**Crystals that contain sodium: band gaps from calculation**

VASP calculations at the r2SCAN+D3(BJ) level supplied the band gaps of the 11 crystals that contain sodium collected here. The structures themselves come from an earlier relaxation with PBE. No calculation is behind the mean atomic mass. The formula of each crystal determines it.

<table>
<tr><th>crystal</th><th>structure</th><th>band gap (eV)</th><th>mean atomic mass (u)</th></tr>
<tr><td>NaLiICl</td><td>R3m</td><td>4.0</td><td>48</td></tr>
<tr><td>NaAuF4</td><td>I4/mcm</td><td>2.4</td><td>49</td></tr>
<tr><td>Rb5NaSe3</td><td>P-62m</td><td>1.5</td><td>76</td></tr>
<tr><td>Na3Ag2F5</td><td>Immm</td><td>1.5</td><td>38</td></tr>
<tr><td>NaLi2Ag2F5</td><td>Imm2</td><td>1.4</td><td>35</td></tr>
<tr><td>Na2LiAg2F5</td><td>Imm2</td><td>1.3</td><td>36</td></tr>
<tr><td>Na3AsP2H18</td><td>P-3m1</td><td>0.4</td><td>9</td></tr>
<tr><td>RbNa3O2</td><td>P6/mmm</td><td>0.3</td><td>31</td></tr>
<tr><td>Na9Sn4</td><td>Cmcm</td><td>0.0</td><td>52</td></tr>
<tr><td>Na2Au</td><td>I4/mcm</td><td>0.0</td><td>81</td></tr>
<tr><td>NaCuF2</td><td>P4/mmm</td><td>0.0</td><td>31</td></tr>
</table>

In this table, band gap and mean atomic mass show no clear relation. A mean band gap of 2.2 eV for the 3 crystals that contain lithium stands against 0.8 eV for all the others.